### The density and volume per atom of crystals of space group Pmm2

The 8 crystals of space group Pmm2 in the table below are compared by their density and volume per atom, which were computed with VASP at the r2SCAN level. It should be said that the mean atomic mass does not come from the calculations but simply from the formula of each crystal.

```
crystal	density (g/cm³)	mean atomic mass (u)	volume per atom (Å³)
WMo3C4	10.4	65	10.400
Al2Ni6BiSb	8.4	74	14.637
Sc2GaInN4	6.1	41	11.320
Si3GeSn4	4.8	79	27.452
Cu3AsSe4	5.6	73	21.642
HfNb3N4	9.8	64	10.854
InCuAg2	9.6	99	16.959
Co2NiCu	9.1	60	10.895
```

The two ends of the range of density are WMo3C4, with the highest density of 10.4 g/cm³, and Si3GeSn4, with the lowest density of 4.8 g/cm³. In most cases, the crystals with a higher density are the ones whose volume per atom is smaller, so the two properties tend to change in opposite directions. InCuAg2 does not follow this trend, however: its density is higher than that of Sc2GaInN4 (9.6 g/cm³ against 6.1 g/cm³), yet its volume per atom, 16.959 Å³, is larger than the 11.320 Å³ of Sc2GaInN4. Although InCuAg2 has the larger volume per atom, it is the denser of the two. This is because its atoms are heavier on average, at 99 u compared with 41 u for Sc2GaInN4, and density is the mean atomic mass divided by the volume per atom.